**Crystals of space group P-4: formation energies**

Here we list formation energies for 8 crystals of space group P-4. The calculations used PBE and were run in CP2K 2026.2. The column for mean atomic mass is taken from the formula. No calculation was needed for it.

```
crystal      formation energy (eV/atom)  mean atomic mass (u)
Al5Ga3N8                        -1.0399                  28.5
Sc4AlGa3N8                      -1.1504                  33.0
Zn4Si3GeN8                      -0.6460                  33.2
Al3Ga3In2N8                     -0.6064                  39.5
AlGa3As4N8                       0.1571                  40.5
Y4AlGa3N8                       -1.0182                  44.0
Ga3In5N8                        -0.0602                  56.0
Pd8PI                           -0.1172                 100.9
```

Sorting by mean atomic mass roughly sorts by formation energy too. Crystals with a higher mean atomic mass mostly have a higher formation energy. The trend does not hold for Y4AlGa3N8 and Al3Ga3In2N8. Mean atomic mass: 44.0 u for Y4AlGa3N8, 39.5 u for Al3Ga3In2N8. Formation energy: -1.0182 eV/atom for Y4AlGa3N8, -0.6064 eV/atom for Al3Ga3In2N8. So Y4AlGa3N8 has the higher mean atomic mass, but its formation energy is lower. The 5 crystals that contain aluminium have a mean formation energy of -0.7316 eV/atom. The others have a mean of -0.2745 eV/atom.